## Calculated volume per atom, formation energy and density of states near the Fermi level: crystals that contain zirconium

Calculations with PBEsol in Quantum ESPRESSO gave volume per atom, formation energy and density of states near the Fermi level for 12 crystals that contain zirconium. The table collects the results. Not every crystal listed here is known to be makeable. Some exist only as calculated structures.

| crystal | volume per atom (Å³) | formation energy (eV/atom) | DOS within 0.2 eV of the Fermi level (states/eV per atom) |
|---|---|---|---|
| Zr2Cu (I4/mcm) | 18.3 | −0.137 | 1.3 |
| ZrAg2 (I4/mmm) | 18.3 | −0.101 | 0.5 |
| Zr2AlC (P6_3/mmc) | 17.0 | −0.719 | 0.3 |
| ZrTaSiGe (Pmm2) | 16.9 | −0.414 | 0.4 |
| ZrTiSi2 (P2_1/m) | 16.0 | −0.908 | 0.3 |
| ZrMoSi3Ge (Amm2) | 15.0 | −0.422 | 0.4 |
| Zr2CN (P4/nmm) | 12.3 | −1.489 | 0.2 |
| Zr5CN4 (C2/m) | 12.0 | −1.791 | 0.3 |
| Zr2Hf3N5 (Immm) | 11.5 | −1.966 | 0.3 |
| ZrHf2WN4 (P-3m1) | 11.4 | −1.221 | 0.4 |
| Zr2HfTiN4 (C2/m) | 11.1 | −1.939 | 0.4 |
| ZrCrCN (R3m) | 10.4 | −0.784 | 0.6 |

In the table, 6 crystals contain nitrogen. Their mean volume per atom is 11.4 Å³, against 16.9 Å³ for the rest. A higher formation energy mostly goes with a larger volume per atom. This is a tendency, not a strict rule. The tendency fails for ZrCrCN and Zr5CN4. The formation energy is −0.784 eV/atom for ZrCrCN and −1.791 eV/atom for Zr5CN4. The volume per atom is 10.4 Å³ for ZrCrCN and 12.0 Å³ for Zr5CN4, so that of ZrCrCN is smaller.